Here are 9 single layers with their electron affinity and mean nearest-neighbour distance. The values come from PBE+D3 calculations run in SIESTA.

| crystal | electron affinity (eV) | mean nearest-neighbour distance (Å) |
|---|---|---|
| InBiBr6 | 4.4 | 2.765 |
| BP | 4.2 | 1.878 |
| Sb2S3 | 5.1 | 2.746 |
| AlB3N4 | 1.3 | 1.509 |
| GaSe | 3.8 | 2.482 |
| Sb2Te3 | 4.1 | 2.957 |
| AlBP2 | 3.5 | 1.990 |
| BN | 1.4 | 1.458 |
| Sb2Se3 | 4.5 | 2.759 |

As a rule, though with exceptions, the electron affinity is larger where the mean nearest-neighbour distance is larger. Sb2Te3 and Sb2S3 go against this. Sb2Te3 has the larger mean nearest-neighbour distance of the two (2.957 Å against 2.746 Å), yet its electron affinity is smaller: 4.1 eV against 5.1 eV. Sb2S3 has the largest electron affinity in the table at 5.1 eV, and AlB3N4 the smallest at 1.3 eV. Averaged over the 4 crystals that contain boron, the electron affinity is 2.6 eV. For the rest it is 4.4 eV.